## Results for the Fermi velocity, net spin moment per atom and degree of spin polarisation near the Fermi level of crystals that contain tin

We calculated the Fermi velocity, net spin moment per atom and degree of spin polarisation near the Fermi level of 8 crystals that contain tin with PBEsol, using FLEUR, and collected the results in the table below. Structural relaxation had been performed beforehand with PBE.

| crystal | mean Fermi velocity (×10⁵ m/s) | net moment per atom (μB) | degree of spin polarisation (%) |
|---|---|---|---|
| ZnCoNiSn (P4mm) | 4.2 | 0.172 | 5 |
| AlCoRuSn (P4mm) | 3.9 | 0.085 | 3 |
| CoCu2Sn (P4/mmm) | 3.5 | 0.038 | 5 |
| Fe3Sn (Fm-3m) | 3.3 | 1.631 | 43 |
| MnCoNiSn (F-43m) | 3.2 | 1.240 | 45 |
| CoNiSn2 (Pmm2) | 3.0 | 0.100 | 51 |
| FeSn2 (P4/mmm) | 2.7 | 0.540 | 50 |
| TiSn (P-3m1) | 2.5 | 0.500 | 29 |

Among these crystals, the degree of spin polarisation near the Fermi level was highest for CoNiSn2, with 51 %, and lowest for AlCoRuSn, with 3 %. In general, a higher Fermi velocity went together with a lower degree of spin polarisation near the Fermi level, although not in every case. Against this tendency, the Fermi velocity of MnCoNiSn (3.2 ×10⁵ m/s) exceeded that of TiSn (2.5 ×10⁵ m/s), while the degree of spin polarisation near the Fermi level of MnCoNiSn, at 45 %, was higher than that of TiSn, at 29 %. For the 5 crystals that contain cobalt, the mean degree of spin polarisation near the Fermi level came to 22 %. For the remaining crystals it came to 41 %.